# Computed values of degree of spin polarisation near the Fermi level and density of states near the Fermi level for crystals of three elements

This table records the degree of spin polarisation near the Fermi level and density of states near the Fermi level calculated for 15 crystals of three elements. GPAW was used with PW91 throughout. The calculations used structures previously relaxed with PBE. The column of mean atomic mass was derived from the formulas alone.

```
crystal  structure  degree of spin polarisation (%)  mean atomic mass (u)  DOS within 0.2 eV of the Fermi level (states/eV per atom)
TiCo4W       F-43m                               16                  77.9                                                       1.60
LiNiO2        R-3m                              100                  24.4                                                       0.61
Fe2CoPd      P-6m2                               73                  69.3                                                       1.26
CsTiCl3   P6_3/mmc                               87                  57.4                                                       0.52
InCo4Ge      P-6m2                               64                  70.5                                                       1.73
NiCu2Pt       P3m1                               53                  95.2                                                       0.98
NiAg2Pt       P3m1                               60                 117.4                                                       1.00
CoCuPd        P3m1                               66                  76.3                                                       1.05
CeIn5Rh     P4/mmm                               49                 116.7                                                       1.17
MnBO3         R-3c                              100                  22.7                                                       0.25
CoPdPt        P3m1                               66                 120.1                                                       1.12
CsCuCl3   P6_3/mmc                               98                  60.6                                                       0.82
MnCoB8        P2/m                                5                  20.0                                                       0.36
Ni2AuIr       Pmmm                                1                 126.6                                                       1.48
VWO4         I-4m2                               77                  49.8                                                       0.49
```

Where the density of states near the Fermi level was higher, the mean atomic mass was usually higher too. The tendency did not hold for InCo4Ge and NiAg2Pt. InCo4Ge had a density of states near the Fermi level of 1.73 states/eV per atom and a mean atomic mass of 70.5 u, while NiAg2Pt had 1.00 states/eV per atom and 117.4 u, so the higher density of states near the Fermi level came with the lower mean atomic mass. In the comparison of TiCo4W with CoPdPt, the tendency was broken as well. The density of states near the Fermi level of TiCo4W was higher than that of CoPdPt (1.60 states/eV per atom against 1.12 states/eV per atom), but its mean atomic mass was lower (77.9 u against 120.1 u).